Crystals of space group P-3m1: density, minimum direct gap and mean nearest-neighbour distance

Below are 9 crystals of space group P-3m1 with their density, minimum direct gap and mean nearest-neighbour distance. The values come from mBEEF calculations run in VASP. Unlike the other columns, the mean atomic mass needs no calculation. The formula fixes it.

| crystal | density (g/cm³) | minimum direct gap (eV) | mean nearest-neighbour distance (Å) | mean atomic mass (u) |
|---|---|---|---|---|
| Sn2PbTe3 | 7.02 | 0.30 | 3.181 | 138 |
| Sr2NiPtO6 | 6.57 | 1.35 | 2.061 | 53 |
| MgPb2S3 | 6.29 | 1.44 | 2.819 | 89 |
| Ca2NiPtO6 | 5.77 | 1.48 | 2.007 | 43 |
| SrCa2As2 | 3.39 | 2.53 | 3.006 | 64 |
| Ba2MgS3 | 3.98 | 3.22 | 2.969 | 66 |
| Sr2MgS3 | 3.38 | 4.01 | 2.857 | 49 |
| La2O3 | 6.61 | 4.55 | 2.427 | 65 |
| Y2O3 | 5.49 | 5.31 | 2.271 | 45 |

The mean nearest-neighbour distance mostly follows the mean atomic mass. A higher mean atomic mass usually comes with a larger mean nearest-neighbour distance. Not every crystal fits. MgPb2S3 has the higher mean atomic mass (89 u, against 64 u for SrCa2As2) but the smaller mean nearest-neighbour distance (2.819 Å, against 3.006 Å). Among these crystals, Sn2PbTe3 has the largest mean nearest-neighbour distance (3.181 Å) and Ca2NiPtO6 the smallest mean nearest-neighbour distance (2.007 Å).